Here we collect the effective hole mass and minimum direct gap of 17 crystals that contain hafnium. Every value was calculated with LDA, using VASP. The structures used here come from an earlier relaxation with PBEsol.

| crystal | hole mass (mₑ) | minimum direct gap (eV) |
|---|---|---|
| ZrHf3S8 (I-42m) | 0.38 | 1.042 |
| Ba2Hf7Se16 (R-3) | 1.00 | 1.287 |
| Hf3Ge3N8 (R3) | 1.32 | 1.373 |
| HfTiPb2O6 (P4/mmm) | 0.43 | 1.564 |
| Ba2Hf7S16 (R-3) | 1.18 | 1.703 |
| HfP2S6 (Fdd2) | 1.46 | 2.236 |
| HfSnPb2O6 (P4/m) | 0.52 | 2.271 |
| ZrHfPb2O6 (P4mm) | 0.58 | 2.571 |
| HfSnPb2O6 (I4mm) | 0.66 | 2.639 |
| HfSnO4 (P2_1/m) | 1.88 | 2.703 |
| HfSi2SnO8 (I-4m2) | 2.23 | 2.842 |
| ZrHfSi2O8 (Amm2) | 1.45 | 3.070 |
| Sr2HfSnO6 (P4/m) | 1.10 | 3.999 |
| NaLaHf2O6 (I-42m) | 1.15 | 4.008 |
| Hf2CO6 (C2) | 2.77 | 4.028 |
| HfZnSi2O7 (C2) | 2.75 | 4.050 |
| Zr3HfO8 (Pm) | 2.29 | 4.327 |

The minimum direct gap ranges from 1.042 eV for ZrHf3S8 up to 4.327 eV for Zr3HfO8. A larger minimum direct gap mostly goes with a larger effective hole mass here, although the trend is not strict. Not every crystal fits, though. ZrHfPb2O6 has a larger minimum direct gap than Hf3Ge3N8 (2.571 eV against 1.373 eV), yet a smaller effective hole mass (0.58 mₑ against 1.32 mₑ). The 12 crystals that contain oxygen have a mean minimum direct gap of 3.173 eV. The others average 1.528 eV.